**Point defects in crystals that contain germanium and their computed outward shift of the neighbours, defect formation energy, maximum shift of a host atom and maximum gap near the Fermi level**

Calculations with PBEsol in GPAW supply the outward shift of the neighbours, defect formation energy, maximum shift of a host atom and maximum gap near the Fermi level of 8 point defects in crystals that contain germanium, and the table collects the results.

```
crystal     crystal structure                                                       defect  mean outward shift of neighbours (Å)  defect formation energy (eV)  max. shift of a host atom (Å)  max. gap near the Fermi level (eV)
SiGeO4                 P2_1/c          O vacancy (next to 2 Ge and 1 Si), cell of 35 atoms                                −0.017                         4.977                           0.36                               2.652
Zr2SiGeO8                 I-4                   O vacancy (next to 1 Si), cell of 23 atoms                                −0.213                         5.730                           0.21                               2.018
SiGe5N8                    Pm                    N vacancy (site 6 of 8), cell of 27 atoms                                −0.108                         2.477                           0.15                               1.084
Ge3SnO8                  Cmmm            Sn-on-Ge antisite (site 1 of 2), cell of 24 atoms                                 0.099                         0.333                           0.12                               1.445
Si2Ge3SnN8                 C2                          Ge-on-Si antisite, cell of 28 atoms                                 0.096                         2.423                           0.11                               1.796
MgZnGe2O6                  R3                          Ge-on-Zn antisite, cell of 40 atoms                                 0.098                         2.076                           0.10                               1.734
SiGe                 P6_3/mmc                          Ge-on-Si antisite, cell of 32 atoms                                 0.034                         0.066                           0.04                               0.252
SiGe3                    C2/m  Si-on-Ge antisite (next to 2 Ge and 2 Si), cell of 32 atoms                                −0.040                         0.037                           0.04                               0.305
```

The O vacancy in Zr2SiGeO8 stands out with a defect formation energy of 5.730 eV, the highest in the table, while the defect formation energy of the Si-on-Ge antisite in SiGe3, at 0.037 eV, is the lowest. On the whole, the defect formation energy and the maximum shift of a host atom rise together: where the defect formation energy is higher, the maximum shift of a host atom is mostly larger too, with some exceptions. Compare the O vacancy in Zr2SiGeO8 with the O vacancy in SiGeO4: the O vacancy in Zr2SiGeO8 has the higher defect formation energy, 5.730 eV against 4.977 eV, while its maximum shift of a host atom of 0.21 Å is smaller than the 0.36 Å of the O vacancy in SiGeO4. If we separate out the 4 crystals that contain oxygen, their mean defect formation energy is 3.279 eV, while the others average 1.251 eV. The defect energies refer to neutral defects, with atoms exchanged with the pure elements.